**Films that contain tantalum: calculated density of states near the Fermi level and work function**

For 9 films that contain tantalum, the density of states near the Fermi level and work function were calculated with PBE using CP2K 2026.2, and the results are given below. A prior relaxation with PBEsol provided the crystal structures for these calculations.

| crystal | crystal structure | film | DOS within 0.2 eV of the Fermi level (states/eV per atom) | work function (eV) |
|---|---|---|---|---|
| TaCo3(111) | Cu3Au type | 10.4 Å | 1.358 | 4.9 |
| TaW(010) | Cmmm | 13.7 Å | 0.827 | 4.8 |
| Ta5Nb(100) | P2/m | 11.4 Å | 1.102 | 4.0 |
| TaNbC2(11-20) | P-6m2 | 7.6 Å | 0.397 | 3.9 |
| TaNb(010) | Cmmm | 13.9 Å | 1.282 | 4.8 |
| TaNb3(110) | Fm-3m | 6.9 Å | 1.325 | 4.8 |
| Hf2TaC3(001) | I4/mmm | 6.8 Å | 0.239 | 3.5 |
| HfTa4C5(100) | C2/m | 18.3 Å | 0.319 | 4.4 |
| Ta2VC3(010) | Immm | 4.4 Å | 0.410 | 3.6 |

Crystals with a higher density of states near the Fermi level mostly have a larger work function as well, though not without exception. Compare Ta2VC3(010) and HfTa4C5(100): the density of states near the Fermi level is 0.410 states/eV per atom for Ta2VC3(010) and 0.319 states/eV per atom for HfTa4C5(100), yet the work function of Ta2VC3(010), 3.6 eV, is smaller than that of HfTa4C5(100), 4.4 eV. The largest work function in the table belongs to TaCo3(111) (4.9 eV), the smallest to Hf2TaC3(001) (3.5 eV).